Calculated volume per atom and density for crystals that contain gallium

The values in the table were obtained from BEEF-vdW calculations in VASP and cover the volume per atom and density of 8 crystals that contain gallium. The column for mean atomic mass was filled in from the formulas, not from the calculations.

```
crystal    structure  mean atomic mass (u)  volume per atom (Å³)  density (g/cm³)
GaSb     zinc blende                 95.74                  30.6              5.2
GaAgSe2        I-42d                 83.88                  26.4              5.3
GaAs        wurtzite                 72.32                  24.2              5.0
GaAs     zinc blende                 72.32                  24.1              5.0
GaF      zinc blende                 44.36                  24.1              3.1
GaP         wurtzite                 50.35                  21.0              4.0
GaP      zinc blende                 50.35                  21.0              4.0
Nb2GaC      P6_3/mmc                 66.89                  14.6              7.6
```

A higher density tended to go with a higher mean atomic mass in this set. Comparing Nb2GaC with GaSb went against the tendency: the density of Nb2GaC was higher (7.6 g/cm³ against 5.2 g/cm³), yet its mean atomic mass was lower (66.89 u against 95.74 u). The lower density of GaSb came from its larger volume per atom. This was 30.6 Å³, compared with 14.6 Å³ for Nb2GaC, and it outweighed the heavier atoms of GaSb. The density increased step by step along GaP (zinc blende) 4.0 g/cm³, GaAs (zinc blende) 5.0 g/cm³, GaSb 5.2 g/cm³, where only one element changed, going down its group. Nb2GaC gave the highest density of all the crystals listed (7.6 g/cm³), and GaF gave the lowest density (3.1 g/cm³).